### Gap between filled and empty levels and maximum atomic spin moment computed for point defects in crystals that contain sulfur

Listed below are gap between filled and empty levels and maximum atomic spin moment for 8 point defects in crystals that contain sulfur. None of the values is measured, since all come from RPBE calculations in SIESTA 5.4.2. The geometries used here come from an earlier relaxation with PBE.

```
crystal     crystal structure                                                                      defect  gap between filled and empty levels (eV)  max. spin moment of an atom (μB)
FeS2                     Pnnm           Br-doped, +2% biaxial strain in the (001) plane, cell of 24 atoms                                     0.000                              0.28
PtSn2Se2S4                  –                                           Sb-doped, sheet, cell of 27 atoms                                     0.000                              0.28
Al4Te2SeS                  Pm                                                  As-doped, cell of 32 atoms                                     0.079                              0.50
ZnS                  wurtzite  H interstitial, −0.5% biaxial strain in the (0001) plane, cell of 37 atoms                                     0.212                              0.33
Ga4GeS8                  C2/m                                                  As-doped, cell of 39 atoms                                     0.230                              0.54
MgZnSeS                  Pmm2                                                  As-doped, cell of 32 atoms                                     0.443                              0.57
Ge2Se3S                    C2            P-doped, +2% biaxial strain in the (100) plane, cell of 36 atoms                                     0.602                              0.77
LiCrSeS                   R3m                                          S-on-Se antisite, cell of 28 atoms                                     1.024                              2.98
```

Crystals with a larger gap between filled and empty levels tend to have a larger maximum atomic spin moment. A counterexample is found in the H interstitial in ZnS and As-doped Al4Te2SeS. With 0.212 eV against 0.079 eV, the H interstitial in ZnS has the larger gap between filled and empty levels. With 0.33 μB against 0.50 μB, its maximum atomic spin moment is still smaller than that of As-doped Al4Te2SeS.